Below, band gap, effective hole mass and effective electron mass for 6 crystals that contain selenium. All of it was calculated in CP2K 2026.2 at the PBE level. The crystal structures were relaxed beforehand with r2SCAN+D3(BJ), a different method from the one used here.

```
crystal            band gap (eV)  hole mass (mₑ)  electron mass (mₑ)
WSeS (P3m1)                  0.5            1.03               0.691
WMoTe2Se2 (P-6m2)            0.4            0.62               0.648
ZrSn2SeS5 (P3m1)             0.7            0.60               0.610
WSeS (P6_3mc)                1.0            0.73               0.516
HfSn2SeS5 (P3m1)             0.8            0.56               0.494
Zr2HfSe6 (R-3)               0.4            0.49               0.461
```

As the effective hole mass goes up, the effective electron mass mostly goes up with it. Compare WSeS (P6_3mc) and WMoTe2Se2. The effective hole mass of WSeS (P6_3mc) is larger (0.73 mₑ against 0.62 mₑ), but its effective electron mass is smaller (0.516 mₑ against 0.648 mₑ).

Split the table: the 3 crystals that contain tungsten average 0.79 mₑ in effective hole mass, the remaining ones 0.55 mₑ. The largest effective hole mass belongs to WSeS (P3m1), at 1.03 mₑ, and the smallest effective hole mass to Zr2HfSe6, at 0.49 mₑ.

Keep in mind that PBE usually gives band gaps below the measured ones.